### Calculated substitution energy and distance to the site's neighbours for point defects in crystals that contain aluminium

The table below lists 13 point defects in crystals that contain aluminium with their substitution energy and distance to the site's neighbours. All of these values come from r2SCAN+SOC calculations run in the unnamed plane-wave code.

```
crystal	crystal structure	defect	substitution energy (eV)	mean distance to neighbours (Å)
YAl2	cubic Laves	Lu-doped, cell of 24 atoms	0.17	3.2732
Al	fcc	Sb-doped, cell of 36 atoms	1.28	2.9297
LiZrAlPd	F-43m	Y-doped, cell of 32 atoms	0.40	2.8145
Nb4Al3	P6/mmm	Zn-doped, cell of 28 atoms	0.23	2.8059
AlPt3	Cu3Au type	Pd-doped, cell of 32 atoms	0.10	2.7459
Al3Ni2	P-3m1	Sn-doped, cell of 30 atoms	0.76	2.7414
NbAlRu2	Heusler	Cd-doped, cell of 32 atoms	2.63	2.7397
AlRu	CsCl type	Bi-doped, cell of 32 atoms	3.16	2.6467
TiAlCu2	Heusler	Nb-doped, cell of 32 atoms	0.91	2.6416
AlPd	P2_13	Zn-doped, cell of 32 atoms	0.97	2.6335
AlPt	P2_13	Ge-doped, cell of 32 atoms	1.72	2.6142
AlCo	CsCl type	Cd-doped, cell of 32 atoms	2.69	2.5314
AlInO3	R3c	Si-doped, cell of 40 atoms	2.99	1.8275
```

The substitution energy spans from 0.10 eV for Pd-doped AlPt3 up to 3.16 eV for Bi-doped AlRu. The substitution energy and the distance to the site's neighbours mostly pull in opposite directions here. Where the substitution energy is higher, the distance to the site's neighbours is usually smaller. Sb-doped Al and Pd-doped AlPt3 go against the trend. Sb-doped Al has the higher substitution energy of the two (1.28 eV versus 0.10 eV), but its distance to the site's neighbours of 2.9297 Å is larger than the 2.7459 Å we get for Pd-doped AlPt3. Each defect is neutral, and its energy is given for atoms exchanged with the pure elements.